Calculated density of states near the Fermi level, change in volume per atom and distance to the site's neighbours of point defects in crystals that contain hafnium

The table below lists the density of states near the Fermi level, change in volume per atom and distance to the site's neighbours of 8 point defects in crystals that contain hafnium, calculated at the r2SCAN level with the unnamed plane-wave code.

| crystal | crystal structure | defect | DOS within 0.4 eV of the Fermi level (states/eV per atom) | change in volume (%) | mean distance to neighbours (Å) |
|---|---|---|---|---|---|
| Zr2HfTi2N5 | C2/m | 16.7% Ta | 0.4 | −0.965 | 2.214 |
| Hf6C5 | C2/m | 20% Cl | 0.3 | 6.050 | 2.543 |
| ZrHf7CN7 | Cm | S-doped, cell of 32 atoms | 0.2 | 2.965 | 2.452 |
| HfNb3Mo2N6 | P3m1 | Bi-doped, cell of 48 atoms | 0.3 | 2.170 | 2.377 |
| Hf4Co7Ge6 | Im-3m | 7.14% Ni | 0.5 | 0.438 | 2.500 |
| Hf5Si3 | P6_3/mcm | 5% Zr | 0.4 | 0.261 | 3.188 |
| Hf5Ge3 | P6_3/mcm | Al-doped, cell of 32 atoms | 0.5 | 0.387 | 2.917 |
| Hf3Si2 | P4/mbm | 8.33% Nb | 0.6 | −1.222 | 2.719 |

Across the table, the change in volume per atom generally runs opposite to the density of states near the Fermi level: where the density of states near the Fermi level is higher, the change in volume per atom is usually smaller. This trend does not hold for every pair, however. Of Hf4Co7Ge6 with 7.14% Ni and Zr2HfTi2N5 with 16.7% Ta, Hf4Co7Ge6 with 7.14% Ni has the higher density of states near the Fermi level (0.5 states/eV per atom against 0.4 states/eV per atom), yet its change in volume per atom (0.438 %) is larger than that of Zr2HfTi2N5 with 16.7% Ta (−0.965 %). The largest change in volume per atom in the table is found for Hf6C5 with 20% Cl, at 6.050 %, and the smallest for Hf3Si2 with 8.33% Nb, at −1.222 %.